For 8 crystals that contain tantalum, I calculated the density of states near the Fermi level and Fermi velocity with optB88-vdW, using VASP 6.6.1. The values are collected below. These values refer to structures relaxed beforehand with PBEsol.

```
crystal  structure  DOS within 0.2 eV of the Fermi level (states/eV per atom)  mean Fermi velocity (×10⁵ m/s)
TaMnB2        Amm2                                                      0.556                            3.03
TiTa          Cmmm                                                      1.722                            3.70
TaMo          Cmmm                                                      0.657                            7.10
HfTaC2        R-3m                                                      0.281                            7.39
TaNbSi2       Immm                                                      0.480                            7.43
TaSi2       I4/mmm                                                      0.280                            7.46
HfTaC2      P4/mmm                                                      0.269                            7.96
TaC      rock salt                                                      0.318                            9.49
```

The highest density of states near the Fermi level in the table belongs to TiTa (1.722 states/eV per atom), and the lowest to HfTaC2 (P4/mmm) (0.269 states/eV per atom). As a rule, though not without exceptions, a higher density of states near the Fermi level goes together with a lower Fermi velocity in this table. An exception is TaC: its density of states near the Fermi level (0.318 states/eV per atom) is higher than that of TaSi2 (0.280 states/eV per atom), yet its Fermi velocity (9.49 ×10⁵ m/s) is higher than that of TaSi2 (7.46 ×10⁵ m/s). Averaged over the 3 crystals that contain carbon, the density of states near the Fermi level is 0.289 states/eV per atom. For the rest of the table the mean is 0.739 states/eV per atom.